Mean nearest-neighbour distance, minimum optical phonon frequency, shear modulus and elastic constant C12 of crystals of space group R-3m from calculation

Using MACE 0.3.16 with MACE-MPA-0, the mean nearest-neighbour distance, minimum optical phonon frequency, shear modulus and elastic constant C12 were calculated for 13 crystals of space group R-3m, and the table below presents them side by side.

| crystal | mean nearest-neighbour distance (Å) | min. optical phonon at Γ (cm⁻¹) | shear modulus (GPa) | C12 (GPa) |
|---|---|---|---|---|
| HgPb2B2O6 | 1.729 | −76.2 | 9.2 | 124.5 |
| GeB4 | 1.859 | −105.0 | 67.5 | 149.2 |
| Ti5SnN8 | 1.991 | −103.2 | 78.0 | 158.4 |
| GaCuS2 | 2.210 | 74.3 | 20.0 | 38.9 |
| Ti2AsC | 2.280 | 171.2 | 80.5 | 114.0 |
| YSc4N5 | 2.291 | 112.8 | 150.1 | 82.7 |
| LaZnPO | 2.431 | 71.4 | 48.5 | 72.5 |
| Ga2Fe3Mo3 | 2.535 | 86.8 | 53.0 | 135.5 |
| Al3Cu4 | 2.589 | 52.9 | 37.0 | 88.8 |
| CsBiO2 | 2.630 | −95.6 | 31.0 | 41.5 |
| CaMgS2 | 2.699 | 162.2 | 42.1 | 39.4 |
| BaAu4P2 | 2.729 | −38.5 | 11.1 | 67.8 |
| Pb5Te4Se | 3.237 | 24.5 | 20.8 | 22.1 |

Crystals with a higher elastic constant C12 tend to have a smaller mean nearest-neighbour distance, although this is a tendency rather than a strict rule. A counterexample is provided by Al3Cu4, whose elastic constant C12 of 88.8 GPa is higher than the 38.9 GPa of GaCuS2, while its mean nearest-neighbour distance (2.589 Å) is nevertheless larger than the 2.210 Å of GaCuS2. The elastic constant C12 ranges from 22.1 GPa for Pb5Te4Se up to 158.4 GPa for Ti5SnN8, so these two crystals mark the lowest and the highest elastic constant C12 in the table.

The table lists phonon frequencies, and any negative value among them denotes an imaginary frequency. When such a value appears, the structure is not stable in the form considered.